### Density, formation energy and volume per atom for a set of crystals that contain lithium

Calculations with UPET 0.3.1 at the PET-MAD-S 1.6 level furnish the density, formation energy and volume per atom of the 10 crystals that contain lithium collected in the following table. The mean atomic mass is not a result of the calculations but follows directly from the chemical formula.

```
crystal      structure  density (g/cm³)  mean atomic mass (u)  formation energy (eV/atom)  volume per atom (Å³)
LiHg2Bi        Heusler           10.299                   154                     -0.1085                  24.9
LiAg          I4_1/amd            5.775                    57                     -0.1500                  16.5
LiTa2BiN4        I-4m2           11.293                    79                     -0.4013                  11.7
Li2GaRh          F-43m            5.918                    47                     -0.5096                  13.1
LiPSe2              Cm            3.954                    49                     -0.5524                  20.6
Li2SnPbI6       P4/mmm            3.750                   110                     -0.7373                  48.8
Li2LaYCu4P4      P-3m1            5.510                    52                     -0.9092                  15.6
Li2GeSe3            Cc            3.763                    54                     -0.9111                  23.8
NaLiAl2S4         P3m1            2.047                    27                     -1.2559                  21.5
LiI          rock salt            4.140                    67                     -1.5061                  26.8
```

The density ranges from 2.047 g/cm³ for NaLiAl2S4 to 11.293 g/cm³ for LiTa2BiN4. In most cases, the crystal with the higher formation energy of a given pair is also the one with the higher density. Compare Li2SnPbI6 with LiI: the formation energy is higher for Li2SnPbI6 (-0.7373 eV/atom, against -1.5061 eV/atom), whereas the density is lower (3.750 g/cm³, against 4.140 g/cm³). A similar departure is seen for LiPSe2 relative to Li2LaYCu4P4: with a formation energy of -0.5524 eV/atom against -0.9092 eV/atom, LiPSe2 has the higher value, and yet its density is lower, 3.954 g/cm³ compared with 5.510 g/cm³ for Li2LaYCu4P4.